Table of minimum direct gaps for crystals that contain selenium

We calculated the minimum direct gaps of 10 crystals that contain selenium. The method was rev-vdW-DF2, and the program was CP2K. We did not relax the structures again. They had been relaxed with r2SCAN+rVV10 before. The calculations do not give the mean atomic mass. We obtain it from the formula.

```
crystal,structure,minimum direct gap (eV),mean atomic mass (u)
WTeSe,P6_3mc,1.3,130.14
W2TeSe3,P3m1,1.0,122.03
WMo3Te7Se,P3m1,0.5,120.32
WMo3Te6Se2,P3m1,0.2,116.27
PtSeS,P6_3mc,0.8,102.04
MoTeSe,P6_3mc,1.2,100.84
In8TeSe6S,P3m1,0.2,97.00
HfSeS,Pm,0.6,96.51
SnSeS,P6_3mc,1.0,76.58
SnSeS,Pm,0.8,76.58
```

The mean atomic mass does not follow the minimum direct gap in any clear way here.